The following table summarizes the minimum direct gaps of 11 crystals that contain carbon, as calculated with the unnamed code at the r2SCAN level. The crystal structures had been relaxed beforehand with HSE06+D3. The mean atomic mass was obtained from the formula and not from the calculations.

```
crystal    structure  minimum direct gap (eV)  mean atomic mass (u)
AuCN            P6mm                      2.2                    74
Se2C        P4_2/mnm                      2.7                    57
AgCN            P6mm                      3.2                    45
CuCN            P6mm                      2.2                    30
AsH2C8SF3        P-1                      1.7                    17
PH2C8SF3         P-1                      2.0                    15
H2C8SNF3         P-1                      2.6                    13
H5C9SClO         P-1                      1.5                    12
H4C9N2O         C2/m                      1.8                    10
H4CSN2          Pnma                      3.8                    10
H3CF          P2_1/c                      7.7                     7
```

The minimum direct gap does not vary in any systematic way with the mean atomic mass for these crystals. The series CuCN 2.2 eV, AgCN 3.2 eV, AuCN 2.2 eV differs by a single element taken from successive rows of one group, and the minimum direct gap does not change in a single direction. The smallest minimum direct gap is obtained for H5C9SClO, with 1.5 eV, and the largest for H3CF, with 7.7 eV.